We look at 7 point defects in crystals that contain oxygen. Their defect formation energy and maximum gap near the Fermi level were calculated with PBEsol. The code was CP2K 2026.2.

| crystal | crystal structure | defect | defect formation energy (eV) | max. gap near the Fermi level (eV) |
|---|---|---|---|---|
| ZnWO4 | P2/c | W interstitial, cell of 25 atoms | 3.8 | 1.094 |
| LaCuSO | P4/nmm | La vacancy, +1% biaxial strain in the (001) plane, cell of 31 atoms | 9.5 | 2.026 |
| AlGa3GeO8 | Cm | H interstitial, cell of 27 atoms | 1.4 | 2.429 |
| LiNbO3 | R3c | O interstitial, cell of 41 atoms | 1.5 | 2.720 |
| Y2Si2O7 | C2/m | Y interstitial, cell of 34 atoms | 3.9 | 3.925 |
| LuYSi2O7 | C2 | O interstitial, cell of 34 atoms | 1.4 | 4.270 |
| SiO2 | I-42d | O vacancy, cell of 23 atoms | 5.2 | 5.403 |

Knowing the defect formation energy of a crystal here does not help to guess its maximum gap near the Fermi level. We treat neutral defects only. Atoms are exchanged with the pure elements.